## Densities of states near the Fermi level for crystals that contain tin

Using PBE as implemented in GPAW, the densities of states near the Fermi level were calculated for 14 crystals that contain tin. The results are shown below. No calculation is needed for the mean atomic mass, which is determined by the formula alone.

| crystal | mean atomic mass (u) | DOS within 0.2 eV of the Fermi level (states/eV per atom) |
|---|---|---|
| Mn5NiGeSn (Amm2) | 65.59 | 0.82 |
| ZnCu2SnO4 (P-3m1) | 46.90 | 0.64 |
| Sn3O (R-3c) | 93.03 | 0.58 |
| Ni3Ag3Sn2 (P-4m2) | 92.14 | 0.54 |
| ZnSn (I-4m2) | 92.04 | 0.54 |
| Fe3W3Sn2 (P-6m2) | 119.56 | 0.49 |
| Sn4O5 (I4/m) | 61.65 | 0.42 |
| CuAuSnBi (P2/m) | 147.05 | 0.41 |
| Cu3Ag2PdSn2 (Pm) | 93.78 | 0.31 |
| Sn5C (P3m1) | 100.93 | 0.31 |
| CuAg2Sn (Pmmn) | 99.50 | 0.30 |
| Sn3Sb5 (P4mm) | 120.62 | 0.28 |
| Si2SnPb5 (P3m1) | 151.36 | 0.26 |
| Cu3Ag3Sn2 (R3m) | 93.96 | 0.23 |

In this set, no crystal has a density of states near the Fermi level above that of Mn5NiGeSn (0.82 states/eV per atom), and none has one below that of Cu3Ag3Sn2 (0.23 states/eV per atom). Crystals with a higher density of states near the Fermi level mostly have a lower mean atomic mass. A case that runs against it is CuAuSnBi, whose density of states near the Fermi level of 0.41 states/eV per atom exceeds the 0.23 states/eV per atom of Cu3Ag3Sn2, while its mean atomic mass of 147.05 u is higher than the value for Cu3Ag3Sn2, 93.96 u.